Mean nearest-neighbour distance and formation energy across crystals of space group Pnnm

For this table we took 9 crystals of space group Pnnm and ran MACE-MPA-0 calculations in MACE 0.3.16 to get their mean nearest-neighbour distance and formation energy. The mean atomic mass column came from the formulas, not from the calculations.

```
crystal   mean nearest-neighbour distance (Å)  formation energy (eV/atom)  mean atomic mass (u)
LaAuO2                                 2.1314                       -2.17                  92.0
LaAuS2                                 2.4783                       -1.42                 100.0
LaAuSe2                                2.6060                       -1.29                 123.5
KNa2AuO2                               2.2525                       -1.19                  52.3
TaS2                                   2.4318                       -0.88                  81.7
CuPtSn2                                2.6753                       -0.34                 124.0
CrB4                                   1.7992                       -0.32                  19.0
NiAs2                                  2.3798                       -0.26                  69.5
FeSb2                                  2.5529                       -0.04                  99.8
```

Looking down the mean nearest-neighbour distance column, CuPtSn2 came out on top with 2.6753 Å, while CrB4 was at the other end with 1.7992 Å. When we lined up mean atomic mass against mean nearest-neighbour distance, the crystals with a higher mean atomic mass mostly had a larger mean nearest-neighbour distance too, though not in every case. LaAuO2 and NiAs2 were among the cases that broke the trend. With 92.0 u, LaAuO2 had a mean atomic mass that was higher than the 69.5 u of NiAs2, and still its mean nearest-neighbour distance of 2.1314 Å was smaller than the 2.3798 Å of NiAs2. Swapping one element for the next one down its group, as in LaAuO2 2.1314 Å, LaAuS2 2.4783 Å, LaAuSe2 2.6060 Å, raised the mean nearest-neighbour distance at each step.